For 7 crystals of four elements, the Young's modulus, Debye temperature and density were calculated with PBEsol using SIESTA 5.4.2. The results are given in the table below.

| crystal | Young's modulus (GPa) | elastic Debye temperature (K) | density (g/cm³) |
|---|---|---|---|
| NaMg2AlTe4 (I-42m) | 23.1 | 156 | 3.7 |
| Li2Mg2BiAs (P-4m2) | 69.6 | 303 | 4.2 |
| GaInSbP (Pmm2) | 75.2 | 264 | 5.1 |
| CoPdSeO (R3m) | 96.0 | 295 | 7.8 |
| CuGePF (P4/mmm) | 124.9 | 411 | 5.3 |
| PbSbAsO6 (P312) | 128.9 | 377 | 6.6 |
| ZnCdGeO4 (Pmma) | 161.2 | 454 | 6.3 |

On the whole, the Young's modulus and the density rose together: crystals whose Young's modulus was higher mostly also had a higher density. An exception was ZnCdGeO4, whose Young's modulus of 161.2 GPa exceeded the 96.0 GPa of CoPdSeO, while its density of 6.3 g/cm³ was lower than the 7.8 g/cm³ of CoPdSeO.